## Exercise: net spin moment per atom, degree of spin polarisation near the Fermi level and density of states near the Fermi level for a set of crystals of space group Pm-3m that contain nitrogen

Consider the following 6 crystals of space group Pm-3m that contain nitrogen. Their net spin moment per atom, degree of spin polarisation near the Fermi level and density of states near the Fermi level were calculated using GPAW 26.7.0 at the PBEsol level, and the results are given in the table. It should be borne in mind that the atomic positions and cell shapes come from a prior relaxation with PBE.

```
crystal,net moment per atom (μB),degree of spin polarisation (%),DOS within 0.2 eV of the Fermi level (states/eV per atom)
ZnFe3N,0.9,3.66,0.930
Mn3ZnN,0.8,18.84,0.807
VNi3N,0.5,21.52,1.145
Mn3GaN,0.6,29.53,0.689
ZnCo3N,0.6,34.35,0.965
Ni4N,0.3,54.10,1.587
```

- The highest density of states near the Fermi level in the table belongs to Ni4N, at 1.587 states/eV per atom, and the lowest to Mn3GaN, at 0.689 states/eV per atom.
- The net spin moment per atom and the density of states near the Fermi level broadly move in opposite directions: the crystals with a larger net spin moment per atom are, for the most part, those with a lower density of states near the Fermi level.
- Compare ZnFe3N with Mn3GaN: ZnFe3N has the larger net spin moment per atom, 0.9 μB as against 0.6 μB, and yet its density of states near the Fermi level (0.930 states/eV per atom) is higher than that of Mn3GaN (0.689 states/eV per atom).